The rows hold 8 crystals of space group I422. Their band gaps are calculated values, obtained with HSE06@PBE in GPAW. The structures were relaxed beforehand with PBEsol. The mean atomic mass is not a calculated result. It follows from the formula.

```
crystal,band gap (eV),mean atomic mass (u)
CsKH2F4,8.619,31.3
SrCaO4,4.893,31.9
NaAgB2S4,2.614,35.1
NaAgB2Se4,1.583,58.5
SrAl2Te4,1.903,93.1
BaAl2Te4,2.023,100.2
NaGa2TlTe4,1.411,109.7
Al2PbTe4,1.445,110.2
```

The band gap of CsKH2F4 is the largest here, at 8.619 eV. That of NaGa2TlTe4 is the smallest, at 1.411 eV. Sort the rows by mean atomic mass, and the band gap mostly falls. One exception is BaAl2Te4. Its mean atomic mass is higher than that of NaAgB2Se4, 100.2 u against 58.5 u. Yet its band gap is larger, 2.023 eV against 1.583 eV. CsKH2F4 and SrCaO4 match in mean atomic mass (31.3 u, 31.9 u) but not in band gap (8.619 eV, 4.893 eV).